For 15 crystals of space group P-4m2 that contain phosphorus, the band gap, lattice parameter a and density given below were calculated with LDA, using CP2K. The mean atomic mass is not a result of the calculations. It follows from the chemical formula. LDA generally underestimates band gaps relative to experiment.

| crystal | mean atomic mass (u) | band gap (eV) | a (Å) | density (g/cm³) |
|---|---|---|---|---|
| Al2GaInP4 | 45.30 | 1.455 | 3.905 | 3.573 |
| AlGa3P4 | 45.01 | 1.441 | 3.827 | 3.776 |
| Al3InP4 | 39.96 | 1.422 | 3.909 | 3.141 |
| Al6AsP5 | 32.64 | 1.339 | 3.863 | 2.661 |
| Ga6AsP5 | 54.01 | 1.338 | 3.846 | 4.460 |
| Ga3InP4 | 55.99 | 1.235 | 3.889 | 4.441 |
| AlGaIn2P4 | 56.28 | 1.229 | 3.972 | 4.202 |
| AlIn3P4 | 61.92 | 1.039 | 4.056 | 4.365 |
| Al2SbP | 51.67 | 0.594 | 4.071 | 3.591 |
| ZnSnP2 | 61.51 | 0.550 | 3.947 | 4.723 |
| AlBP2 | 24.93 | 0.548 | 3.448 | 2.696 |
| In6AsP5 | 76.56 | 0.329 | 4.157 | 5.018 |
| GaInAsP | 72.61 | 0.320 | 4.041 | 5.134 |
| AlSbP2 | 52.67 | 0.000 | 3.923 | 3.649 |
| AlGa2AsP4 | 45.66 | 0.000 | 3.869 | 3.637 |

In6AsP5 has the largest lattice parameter a in the table, 4.157 Å. The smallest value, 3.448 Å, belongs to AlBP2. Crystals with a larger lattice parameter a generally have a higher mean atomic mass as well. Al3InP4 departs from this tendency: its lattice parameter a is larger than that of Ga6AsP5 (3.909 Å against 3.846 Å), yet its mean atomic mass is lower (39.96 u against 54.01 u).